### Mean nearest-neighbour distance and maximum zone-centre phonon frequency without LO shift of crystals that contain lithium, calculated values

Below are 6 crystals that contain lithium with their mean nearest-neighbour distance and maximum zone-centre phonon frequency without LO shift. The values were calculated with MEAM, using LAMMPS 22 Jul 2025.

\begin{tabular}{lrr}
\hline
crystal & mean nearest-neighbour distance (Å) & max. phonon at Γ, no LO shift (cm⁻¹) \\
\hline
Li7Mg (P-6m2) & 3.06 & 260 \\
LiMg7 (P-6m2) & 3.12 & 246 \\
LiMg (WC type) & 3.02 & 229 \\
Li2Mg (cubic Laves) & 2.96 & 415 \\
Li4Mg (C2/m) & 2.95 & 485 \\
LiMg (CsCl type) & 2.95 & 275 \\
\hline
\end{tabular}

Crystals with a larger mean nearest-neighbour distance mostly have a lower maximum zone-centre phonon frequency without LO shift, though not without exceptions. An exception is Li7Mg: its mean nearest-neighbour distance is larger than that of LiMg (WC type) (3.06 Å against 3.02 Å), yet its maximum zone-centre phonon frequency without LO shift is higher (260 cm⁻¹ against 229 cm⁻¹).